## Computed band gaps for crystals that contain titanium

The values below are calculated with PBE in PySCF 2.15.1 and cover the band gaps of 13 crystals that contain titanium. The calculations start from structures relaxed with PBEsol. The mean atomic mass is fixed by the formula and needs no calculation.

```
crystal	structure	mean atomic mass (u)	band gap (eV)
Sr2TiSnO6	P4/mmm	43.78	2.802
Ca2ZrTiO6	Amm2	31.52	2.780
BaSrZrTiO6	Pmm2	46.00	2.430
Ca2ZrTiO6	P4/mmm	31.52	2.424
ZrTiO4	P-4m2	33.85	2.370
SrZrTiPbO6	Pmm2	52.99	2.252
TiSnPb2O6	Pmm2	67.70	1.985
BaTiO3	P4mm	46.64	1.770
ZrTiSn2O6	I4mm	47.25	1.471
TiNiSn	half-Heusler	75.09	0.500
TiZnCdPd	Pmm2	83.02	0.000
RbTiPBr2	P-6m2	64.82	0.000
TiAlCu	half-Heusler	46.13	0.000
```

The band gap and the mean atomic mass run in opposite directions, with a larger band gap generally going with a lower mean atomic mass. The tendency does not hold for TiSnPb2O6 and TiAlCu. With a band gap of 1.985 eV, TiSnPb2O6 exceeds TiAlCu (0.000 eV) in this respect, but its mean atomic mass of 67.70 u is higher than that of TiAlCu, which is 46.13 u. Another exception involves Sr2TiSnO6 and Ca2ZrTiO6 (P4/mmm). The band gap of Sr2TiSnO6 is larger, at 2.802 eV compared with 2.424 eV, but its mean atomic mass of 43.78 u is higher than the 31.52 u of Ca2ZrTiO6 (P4/mmm). Separating the 9 crystals that contain oxygen from the rest gives mean values of band gap of 2.254 eV and 0.125 eV, respectively.

Whether each of these crystals can actually be made lies outside what these calculations show, and some exist only on paper.